Crystals with the Heusler structure compared by lattice parameter a and formation energy

The table below lists the lattice parameter a and formation energy of 17 crystals with the Heusler structure, all calculated with rSCAN in VASP.

| crystal | a (Å) | formation energy (eV/atom) |
|---|---|---|
| MgScAg2 | 6.71 | -0.278 |
| MgScAu2 | 6.65 | -0.788 |
| TiTa2W | 6.48 | -0.007 |
| YZn2Cu | 6.47 | -0.224 |
| Ta2WMo | 6.44 | -0.139 |
| Ta2IrW | 6.40 | -0.347 |
| Ta2RuW | 6.38 | -0.311 |
| MgScCu2 | 6.34 | -0.205 |
| Al2NiAg | 6.05 | -0.253 |
| Ni2PdSn | 6.03 | -0.208 |
| LiAl2Ir | 6.00 | -0.811 |
| MnInCo2 | 5.99 | -0.006 |
| Al2NiPt | 5.95 | -0.863 |
| MnCo2Sn | 5.94 | -0.184 |
| CoNi2Sn | 5.89 | 0.045 |
| Al2NiRh | 5.86 | -0.865 |
| Al2NiCu | 5.80 | -0.461 |

Set side by side, the formation energies and lattice parameters a in the table do not follow each other in any obvious way. Consider MgScCu2 6.34 Å, MgScAg2 6.71 Å, MgScAu2 6.65 Å. One element moves down its group at each step, but the lattice parameter a goes up at some steps and down at others.